### The density and volume per atom of crystals that contain hafnium as calculated

Calculations with revPBE+D3(BJ) in VASP 6.6.1 supply the density and volume per atom of 8 crystals that contain hafnium, and the table collects the results. While the other values are calculated, the mean atomic mass simply follows from the chemical formula of each crystal.

| crystal | structure | density (g/cm³) | volume per atom (Å³) | mean atomic mass (u) |
|---|---|---|---|---|
| HfB2 | P6/mmm | 11.5 | 9.63 | 67 |
| HfO2 | fluorite | 10.9 | 10.72 | 70 |
| HfSiO4 | I4_1/amd | 6.9 | 10.80 | 45 |
| HfO2 | P4_2/nmc | 10.6 | 11.01 | 70 |
| HfN | rock salt | 14.1 | 11.35 | 96 |
| HfO2 | Pca2_1 | 10.2 | 11.39 | 70 |
| HfC | rock salt | 12.9 | 12.23 | 95 |
| HfB | rock salt | 11.5 | 13.70 | 95 |

If we order the crystals by volume per atom, we see that those with a larger volume per atom mostly also have a higher mean atomic mass, though not in every case. A counterexample is provided by HfC, whose volume per atom of 12.23 Å³ is larger than the 11.35 Å³ of HfN, while its mean atomic mass (95 u) is nevertheless lower than the 96 u of HfN. HfO2 (fluorite) and HfSiO4 have nearly the same volume per atom, 10.72 Å³ and 10.80 Å³, yet their mean atomic mass differs clearly, at 70 u and 45 u respectively. The two ends of the table in volume per atom are HfB, with 13.70 Å³, and HfB2, with 9.63 Å³, the former having the largest volume per atom and the latter the smallest volume per atom.